### Effective electron mass and band gap of crystals that contain caesium: calculated values

I ran AM05 calculations in VASP 6.6.1 for 8 crystals that contain caesium, and the table gives their effective electron mass and band gap. The geometries come from a prior relaxation carried out with PBE. The mean atomic mass column is derived from the formulas, not from the calculations.

| crystal | electron mass (mₑ) | band gap (eV) | mean atomic mass (u) |
|---|---|---|---|
| Cs2NaAgF6 (I4/mmm) | 3.335 | 0.4 | 51.07 |
| CsRbKScH6 (F-43m) | 0.824 | 2.8 | 30.85 |
| Cs2KScH6 (Fm-3m) | 0.810 | 2.7 | 35.59 |
| Cs2YAgF6 (Fm-3m) | 0.563 | 3.3 | 57.66 |
| Cs3RbF4 (Cmmm) | 0.440 | 5.3 | 70.02 |
| Cs2CdSnI6 (P4/m) | 0.355 | 0.7 | 125.83 |
| Cs2BrCl (P4mm) | 0.340 | 4.4 | 95.29 |
| Cs4CaSn2PbBr12 (I4/mmm) | 0.215 | 1.3 | 98.76 |

In this set, Cs3RbF4 has the largest band gap and Cs2NaAgF6 the smallest band gap, with values of 5.3 eV and 0.4 eV. Knowing the band gap of a crystal in this set says little about its effective electron mass.